## Calculated Poisson's ratio and Fermi velocity for crystals that contain palladium

Below are 10 crystals that contain palladium. Their Poisson's ratio and Fermi velocity come from PBEsol calculations carried out in SIESTA.

```
crystal   structure  Poisson's ratio  mean Fermi velocity (×10⁵ m/s)
PdTe      NiAs type             0.41                           5.893
YPd3     Cu3Au type             0.31                           4.608
ZnPd3          Cmmm             0.36                           3.845
AgPd3          Cmmm             0.36                           3.275
AuPd3    Cu3Au type             0.38                           2.876
Pd3Pt    Cu3Au type             0.38                           2.793
AuPd3          Cmmm             0.39                           2.718
NiPd3    Cu3Au type             0.34                           2.633
CuPd3          Pmmm             0.37                           2.402
CoPdSeO         R3m             0.39                           1.755
```

Of all entries, PdTe has the highest Poisson's ratio (0.41) and YPd3 has the lowest (0.31). No clear link between Fermi velocity and Poisson's ratio can be seen in these values.